# Basal-plane Drude plasma energy and electron–phonon coupling constant of crystals of space group P4/mmm

We begin with a table of 12 crystals of space group P4/mmm and their basal-plane Drude plasma energy and electron–phonon coupling constant. The values come from calculations with r2SCAN, carried out in the unnamed plane-wave code.

```
crystal,basal-plane Drude plasma energy (eV),electron–phonon coupling λ
HfNbC2,5.951,0.751
Pt3Ir,7.605,0.605
TiAl2Ag,4.156,0.471
Ti2InW,3.873,0.447
Ti3Ru2Mo,5.920,0.427
InAg2Au,8.727,0.411
Al3NiRh2,5.228,0.332
NbVMo2,7.913,0.311
MgTaPt2,5.605,0.282
CdPt,6.729,0.163
TaAl2Cu,4.990,0.161
NiCu,6.333,0.138
```

The basal-plane Drude plasma energy ranges from 3.873 eV for Ti2InW to 8.727 eV for InAg2Au. The electron–phonon coupling constant and the basal-plane Drude plasma energy seem to vary independently of each other in this table. The 3 crystals that contain titanium have a mean basal-plane Drude plasma energy of 4.650 eV, while the others average 6.565 eV.